The following table gives calculated values of linear thermal expansion coefficient at 300 K, heat capacity at 300 K, Grüneisen parameter and elastic constant C44 for 12 crystals with the rock-salt structure. All calculations used LDA and were run in VASP.

\begin{tabular}{lrrrr}
\hline
crystal & linear thermal expansion at 300 K (×10⁻⁶/K) & isobaric heat capacity at 300 K (J/(K·mol of atoms)) & Grüneisen parameter at 300 K & C44 (GPa) \\
\hline
SnSe & 18.0 & 25.29 & 2.08 & 17.4 \\
AgCl & 20.7 & 25.16 & 2.07 & 4.3 \\
LiI & 41.6 & 25.59 & 2.01 & 16.9 \\
TaC & 5.2 & 18.58 & 1.99 & 185.9 \\
SnTe & 17.5 & 25.35 & 1.98 & 18.0 \\
ScN & 7.1 & 18.75 & 1.73 & 173.9 \\
AlN & 6.5 & 15.91 & 1.66 & 320.7 \\
CaO & 10.6 & 21.10 & 1.57 & 81.3 \\
ScAs & 10.2 & 23.51 & 1.52 & 43.2 \\
CaSe & 13.6 & 24.10 & 1.45 & 28.4 \\
SrS & 12.3 & 23.91 & 1.42 & 26.7 \\
BaSe & 12.6 & 24.83 & 1.41 & 15.5 \\
\hline
\end{tabular}

The highest elastic constant C44 in the table belongs to AlN, with 320.7 GPa. The lowest belongs to AgCl, with 4.3 GPa. As a rule, though not without exception, a crystal with a larger linear thermal expansion coefficient at 300 K has a lower elastic constant C44. Compare SnSe and BaSe: the linear thermal expansion coefficient at 300 K is 18.0 ×10⁻⁶/K for SnSe and 12.6 ×10⁻⁶/K for BaSe, so SnSe has the larger linear thermal expansion coefficient at 300 K. Its elastic constant C44, however, is higher: 17.4 GPa against 15.5 GPa.